The table below lists the band gap and effective electron mass of 6 crystals of three elements, calculated at the PBE level with CP2K 2026.2. All calculations were carried out on structures that had been relaxed beforehand using PBEsol. The mean atomic mass is not a calculated result but follows directly from the chemical formula.

| crystal | structure | mean atomic mass (u) | band gap (eV) | electron mass (mₑ) |
|---|---|---|---|---|
| GaHO2 | Pnma | 26 | 3.639 | 0.30 |
| Al4InP5 | R3m | 38 | 1.180 | 0.34 |
| Ba3Sn2O7 | I4/mmm | 63 | 1.903 | 0.35 |
| Rb4ZrSe4 | P-43m | 83 | 2.679 | 0.45 |
| TiSnN2 | Ima2 | 49 | 1.035 | 0.50 |
| HfGeO4 | P2/c | 53 | 3.538 | 0.56 |

In this set of crystals, knowing the band gap gives little indication of the effective electron mass. The band gap is largest for GaHO2 (3.639 eV) and smallest for TiSnN2 (1.035 eV).